For this comparison I took 9 crystals that contain indium and calculated their band gaps with AM05, using Quantum ESPRESSO. I used crystal structures that had already been relaxed with PBEsol. I include the mean atomic mass for reference. It depends only on the formula.

\begin{tabular}{lrr}
\hline
crystal & mean atomic mass (u) & band gap (eV) \\
\hline
MgGaInO4 (R3m) & 39 & 2.10 \\
YAl2InN4 (C2/m) & 39 & 1.87 \\
GaInO3 (R3c) & 47 & 1.67 \\
ScInN2 (Pm) & 47 & 1.43 \\
Ba5In4Te4S7 (Imm2) & 94 & 1.25 \\
In4TeS3 (Pm) & 85 & 0.46 \\
In4Ni5Cu3 (P3m1) & 79 & 0.00 \\
InCuO (Cmme) & 65 & 0.00 \\
InBAs2 (P-4m2) & 69 & 0.00 \\
\hline
\end{tabular}

The mean atomic mass and the band gap largely move against each other: the higher the one, the smaller the other, as a rule. The tendency does not hold for Ba5In4Te4S7 compared with InCuO. Although the mean atomic mass of Ba5In4Te4S7 is higher (94 u against 65 u), its band gap, 1.25 eV, is larger than the 0.00 eV of InCuO.